# Crystals of space group I4/mmm and their density and volume per atom

The table holds calculated density and volume per atom. It covers 8 crystals of space group I4/mmm. The calculations used SevenNet-0 in SevenNet. The mass column needs no calculation. The formula fixes it.

| crystal | density (g/cm³) | mean atomic mass (u) | volume per atom (Å³) |
|---|---|---|---|
| EuZn2Ge2 | 7.0 | 85.60 | 20.27 |
| Nb2O5 | 3.2 | 37.97 | 19.69 |
| ZrGa3 | 7.1 | 75.10 | 17.62 |
| LaCo2As2 | 7.7 | 81.32 | 17.44 |
| TiPd2 | 9.3 | 86.90 | 15.58 |
| Nd2CoO4 | 7.3 | 58.77 | 13.38 |
| CaLi2Ta2O7 | 6.0 | 43.99 | 12.08 |
| MnBe12 | 2.6 | 12.54 | 8.07 |

In most cases a higher mean atomic mass goes with a higher density. This is a tendency, not a law. Compare EuZn2Ge2 and Nd2CoO4. The mean atomic mass of EuZn2Ge2 is higher: 85.60 u against 58.77 u. But its density is lower: 7.0 g/cm³ against 7.3 g/cm³. Why is EuZn2Ge2 less dense than Nd2CoO4 despite its heavier atoms? The volume per atom of EuZn2Ge2 is 20.27 Å³. For Nd2CoO4 it is 13.38 Å³. Density equals mean atomic mass divided by volume per atom, and the volume difference outweighs the mass difference. The highest density belongs to TiPd2, at 9.3 g/cm³. The lowest density belongs to MnBe12, at 2.6 g/cm³.